Calculated surface energy and mean nearest-neighbour distance for films with (110) faces

Below are calculated values of the surface energy and mean nearest-neighbour distance for 10 films with (110) faces, obtained with PET-OMat-S in UPET.

| crystal | crystal structure | film | surface energy (J/m²) | mean nearest-neighbour distance (Å) |
|---|---|---|---|---|
| PbBi(110) | P4/mmm | 15.0 Å | 0.28 | 3.461 |
| LiAl(110) | Fd-3m | 15.7 Å | 0.72 | 2.722 |
| AlWAs(110) | I4mm | 9.3 Å | 1.53 | 2.618 |
| ScTaGa2As2(110) | F222 | 4.4 Å | 0.66 | 2.595 |
| MoSi2(110) | I4/mmm | 6.8 Å | 2.00 | 2.569 |
| WSi2(110) | I4/mmm | 6.8 Å | 2.08 | 2.557 |
| Cu(110) | fcc | 6.3 Å | 1.71 | 2.484 |
| Co2Ni(110) | I4/mmm | 5.2 Å | 2.55 | 2.434 |
| WMoN2(110) | I4mm | 4.0 Å | 1.66 | 1.979 |
| SrB6(110) | Pm-3m | 11.8 Å | 2.65 | 1.885 |

The surface energy tends to run against the mean nearest-neighbour distance, being lower for most crystals whose mean nearest-neighbour distance is larger. WSi2(110) and WMoN2(110) go against this tendency: with a mean nearest-neighbour distance of 2.557 Å, WSi2(110) exceeds WMoN2(110) (1.979 Å) in this respect, yet its surface energy, 2.08 J/m², is higher than that of WMoN2(110), 1.66 J/m². The surface energy is highest for SrB6(110) (2.65 J/m²) and lowest for PbBi(110) (0.28 J/m²). Although the mean nearest-neighbour distance is almost identical for ScTaGa2As2(110) (2.595 Å) and WSi2(110) (2.557 Å), the surface energy is 0.66 J/m² for the former and 2.08 J/m² for the latter.